# Computed Poisson's ratio, volume per atom and Debye temperature of crystals of space group C2 that contain tin

For 17 crystals of space group C2 that contain tin, the Poisson's ratio, volume per atom and Debye temperature were calculated with MACE-MPA-0, using MACE 0.3.16, and are given in the following table.

```
crystal        Poisson's ratio  volume per atom (Å³)  elastic Debye temperature (K)
GaIn10Sn                  0.47                 26.70                          65.46
CuAuSn6Bi2                0.42                 26.59                         106.21
AuPdSn6Bi2                0.41                 26.60                         117.21
AuPtSn6Bi2                0.39                 26.58                         124.83
Cu4AgSn                   0.38                 14.63                         240.23
NiCu4Sn                   0.36                 13.33                         297.55
Mg2SiSnAs4                0.35                 26.11                         257.86
CdGe2SnO7                 0.35                 13.39                         388.77
Mg2SiSnP4                 0.34                 23.11                         363.09
MgGe2SnO7                 0.34                 12.60                         459.79
AuPdSn4Bi4                0.33                 28.03                         110.12
Zn2Cu4GeSnSe8             0.32                 23.29                         238.60
Ge7Sn5                    0.32                 25.75                         186.42
MgCdSi4Sn2O12             0.30                 12.72                         443.07
SiGe7Sn2C10               0.27                 12.85                         584.61
Na4TiSnO6                 0.24                 12.05                         518.55
Na8TiSn3O12               0.23                 12.34                         493.45
```

The volume per atom ranges from 12.05 Å³ for Na4TiSnO6 to 28.03 Å³ for AuPdSn4Bi4. The volume per atom and the Debye temperature tend to move in opposite directions across the table. The tendency does not hold for Mg2SiSnAs4 and Zn2Cu4GeSnSe8. With a volume per atom of 26.11 Å³, Mg2SiSnAs4 exceeds Zn2Cu4GeSnSe8 (23.29 Å³), but the Debye temperature of Mg2SiSnAs4, 257.86 K, is higher than that of Zn2Cu4GeSnSe8, 238.60 K. A mean volume per atom of 12.62 Å³ is found for the 5 crystals that contain oxygen, and one of 22.80 Å³ for the rest.